### Crystals that contain bromine compared by formation energy, density, volume per atom and band gap

The table lists the formation energy, density, volume per atom and band gap of 10 crystals that contain bromine. All values were calculated with PBEsol in Quantum ESPRESSO. Measured band gaps are usually larger than those from PBEsol. Not every crystal here is known to be makeable. Some of them exist only as calculations.

\begin{tabular}{lrrrr}
\hline
crystal & formation energy (eV/atom) & density (g/cm³) & volume per atom (Å³) & band gap (eV) \\
\hline
Ba10P5Br4Cl (R-3m) & -1.66 & 4.386 & 35.649 & 1.09 \\
Sr10As5Br4Cl (R-3m) & -1.66 & 4.223 & 31.573 & 1.28 \\
CsLi3Br4 (Pm-3m) & -1.44 & 3.180 & 30.895 & 2.95 \\
K4Br2O (I4/mmm) & -1.54 & 2.600 & 30.308 & 1.01 \\
K4BrCl3 (Im-3m) & -1.91 & 2.633 & 27.009 & 4.67 \\
ZnHgAsBr (R3m) & -0.27 & 6.519 & 26.795 & 0.00 \\
Au5Br4F (I4/mmm) & 0.08 & 9.895 & 22.209 & 0.00 \\
Cs2SBrF6 (Fm-3m) & -1.90 & 3.843 & 21.247 & 0.00 \\
GaAuBrN (R3m) & 0.15 & 8.636 & 17.335 & 0.00 \\
Pt2BrN (P-4m2) & 0.40 & 12.452 & 16.139 & 0.00 \\
\hline
\end{tabular}

CsLi3Br4 and K4Br2O match closely in volume per atom (30.895 Å³, 30.308 Å³). Their band gap values of 2.95 eV and 1.01 eV do not. Crystals with a larger volume per atom mostly have a larger band gap as well. The tendency has exceptions. Ba10P5Br4Cl and K4BrCl3 do not fit the tendency. The volume per atom is 35.649 Å³ for Ba10P5Br4Cl and 27.009 Å³ for K4BrCl3. The band gap is 1.09 eV for Ba10P5Br4Cl and 4.67 eV for K4BrCl3, so the band gap of Ba10P5Br4Cl is smaller. Split the table into the 3 crystals that contain chlorine and the rest. The mean band gap is 2.35 eV for the first group and 0.57 eV for the second.